Using SevenNet with SevenNet-l3i5, I calculated the density and volume per atom of 10 crystals of space group P-4m2, and these are the values. The mean atomic mass requires no calculation beyond the formula itself.

```
crystal	mean atomic mass (u)	density (g/cm³)	volume per atom (Å³)
In4Sb3As	112.4	5.369	34.78
Fe3Pd3Pt2	109.6	12.918	14.09
In2SbP	95.6	5.062	31.36
MgHgS2	72.3	4.790	25.05
Ga2AsP	61.3	4.607	22.11
Mg3Cu8Pd	57.3	6.817	13.96
AlGaIn2P4	56.3	3.970	23.54
CdCuO2	52.0	7.036	12.27
GeSnO4	42.6	6.300	11.22
ScAlN2	25.0	3.318	12.51
```

At the top of the range in volume per atom is In4Sb3As with 34.78 Å³, at the bottom GeSnO4 with 11.22 Å³. The mean atomic mass and the volume per atom tend to go together: a higher mean atomic mass mostly comes with a larger volume per atom. Fe3Pd3Pt2 and MgHgS2 go against this. Fe3Pd3Pt2 has the higher mean atomic mass of the two (109.6 u against 72.3 u), but its volume per atom of 14.09 Å³ is smaller than the 25.05 Å³ of MgHgS2. With a mean atomic mass of 57.3 u for Mg3Cu8Pd and 56.3 u for AlGaIn2P4, the two are close, yet the volume per atom differs clearly: 13.96 Å³ against 23.54 Å³. The mean volume per atom is 29.89 Å³ for the 3 crystals that contain indium and 15.89 Å³ for the remaining ones.